We calculated the band gap, net spin moment per atom and formation energy of 11 crystals of space group R-3c with PBEsol in VASP 6.6.1. The results are collected in the table below. The column with the mean atomic mass was not calculated. It is obtained from the formula of each crystal.

```
crystal,band gap (eV),mean atomic mass (u),net moment per atom (μB),formation energy (eV/atom)
Mn2FeTe3,0.00,91.4,1.3,0.01
Mn2Se3,0.00,69.4,0.0,-0.42
Sr3CoIrO6,0.00,55.5,0.4,-2.00
Sr3NiIrO6,0.00,55.4,0.1,-1.98
Sr3FeIrO6,0.19,55.2,0.5,-2.10
NdGaO3,0.39,52.4,0.6,-2.71
CeCoO3,0.00,49.4,0.2,-2.38
DyAlO3,0.00,47.5,1.0,-3.35
NdAlO3,0.29,43.8,0.6,-3.37
Cu2F3,0.00,36.8,0.2,-1.26
VF3,0.00,27.0,0.5,-2.87
```

When the crystals are compared by formation energy, those with a higher formation energy mostly also have a higher mean atomic mass. The tendency does not hold for Cu2F3 and NdGaO3. For Cu2F3, the formation energy is -1.26 eV/atom and the mean atomic mass is 36.8 u. For NdGaO3, they are -2.71 eV/atom and 52.4 u. So Cu2F3 has the higher formation energy but the lower mean atomic mass. A further exception is VF3 compared with NdAlO3. The formation energy of VF3 is higher (-2.87 eV/atom versus -3.37 eV/atom), while its mean atomic mass is lower (27.0 u versus 43.8 u). Mn2FeTe3 has the highest formation energy, 0.01 eV/atom. NdAlO3 has the lowest, -3.37 eV/atom.